# Table of formation energy and maximum atomic spin moment for crystals of space group Immm

For 10 crystals of space group Immm, the formation energy and maximum atomic spin moment were calculated with PBE+U using VASP and are given below. The mean atomic mass follows from the composition and is therefore not a calculated result. Whether each of these crystals can actually be made is not established by such calculations. Some of them are known only on paper.

| crystal | formation energy (eV/atom) | max. spin moment of an atom (μB) | mean atomic mass (u) |
|---|---|---|---|
| Gd3Ga5Ni2Ge4 | -0.494 | 6.92 | 88 |
| LaGdCu2Ge4 | -0.547 | 6.91 | 89 |
| Ba3Gd2WO9 | -3.226 | 6.83 | 70 |
| Eu2Mn3O5 | -2.337 | 6.71 | 55 |
| EuGa6Fe2Pt4 | -0.492 | 6.71 | 112 |
| Mn6SnO8 | -1.723 | 4.53 | 38 |
| BaSr2Mn2O5 | -2.502 | 4.31 | 50 |
| LaCr4Cu3O12 | -2.036 | 2.83 | 36 |
| Sr2VCu2O5 | -2.027 | 1.64 | 43 |
| BaSrV2O7 | -2.778 | 0.00 | 40 |

With 6.92 μB, the maximum atomic spin moment of Gd3Ga5Ni2Ge4 is the largest in the table. That of BaSrV2O7, 0.00 μB, is the smallest. A higher mean atomic mass is in general accompanied by a larger maximum atomic spin moment. One departure is seen for EuGa6Fe2Pt4, whose mean atomic mass of 112 u is higher than the 88 u of Gd3Ga5Ni2Ge4, while its maximum atomic spin moment of 6.71 μB is smaller than the 6.92 μB of Gd3Ga5Ni2Ge4. For the 3 crystals that contain strontium, the mean maximum atomic spin moment amounts to 1.98 μB. For all others it is 5.92 μB.